Below are calculated values of electron affinity, surface energy and minimum direct gap for 10 films with (100) faces that contain sulfur. The calculations used PBEsol in VASP 6.6.1.

```
crystal,crystal structure,film,electron affinity (eV),surface energy (J/m²),minimum direct gap (eV)
TiCdCu2S4(100),I-42m,8.2 Å,5.5,0.802,0.76
LiCuS2(100),Pnnm,5.8 Å,5.4,0.299,1.21
Ag3AsS4(100),Pmn2_1,15.5 Å,4.8,0.311,0.84
Hg5SeS4(100),I-4m2,6.3 Å,4.7,0.263,0.76
BaSeS3(100),P2_1/m,21.7 Å,3.8,0.317,1.01
Zn3SeS2(100),Imm2,9.6 Å,3.7,0.476,2.18
Bi2SO2(100),I4/mmm,3.8 Å,3.4,0.413,1.68
Li3PS4(100),I-42m,5.5 Å,3.0,0.480,2.69
K2S3(100),Cmc2_1,3.6 Å,2.9,0.302,1.95
CsCSN(100),Pnma,7.9 Å,1.3,0.106,4.24
```

Where the minimum direct gap is larger, the electron affinity is mostly smaller. Compare LiCuS2(100) with Hg5SeS4(100). The minimum direct gap of LiCuS2(100) is larger, at 1.21 eV versus 0.76 eV. Its electron affinity, at 5.4 eV versus 4.7 eV, is larger all the same.